**Results for crystals of four elements, effective electron mass, mean nearest-neighbour distance and density**

This log entry collects the effective electron mass, mean nearest-neighbour distance and density of 10 crystals of four elements, calculated at the PBEsol level in VASP. For reference, the mean atomic mass is read off the formula rather than calculated.

| crystal | structure | electron mass (mₑ) | mean atomic mass (u) | mean nearest-neighbour distance (Å) | density (g/cm³) |
|---|---|---|---|---|---|
| LiZnPO4 | Pnma | 0.45 | 24 | 1.6964 | 3.94 |
| ZrSi3Ge2O12 | P1 | 0.60 | 28 | 1.6704 | 3.34 |
| Sc3Ga4InN8 | P1 | 0.25 | 40 | 1.9880 | 5.16 |
| Sr2TaAlO6 | P4/mcc | 0.83 | 48 | 2.0864 | 6.70 |
| LaScTa2O8 | Cm | 1.52 | 56 | 1.9805 | 7.02 |
| ZnCd2Sn3O6 | Cm | 0.19 | 62 | 2.1141 | 5.84 |
| LaTaSn2O6 | R-3 | 0.47 | 65 | 2.1061 | 7.23 |
| NbAg3TeS3 | R3m | 1.26 | 80 | 2.4314 | 4.94 |
| MgZn7Cd2Te10 | Pm | 0.08 | 99 | 2.6483 | 5.55 |
| Cd5PbTeSe5 | Cm | 0.33 | 108 | 2.6668 | 5.94 |

Range of mean nearest-neighbour distance: from 1.6704 Å for ZrSi3Ge2O12 up to 2.6668 Å for Cd5PbTeSe5. On the whole, mean atomic mass and mean nearest-neighbour distance rise together. Where the mean atomic mass is higher, the mean nearest-neighbour distance is mostly larger too. Not every pair follows the tendency. The mean atomic mass of ZrSi3Ge2O12 is higher than that of LiZnPO4 (28 u versus 24 u), while its mean nearest-neighbour distance of 1.6704 Å is smaller than the 1.6964 Å of LiZnPO4.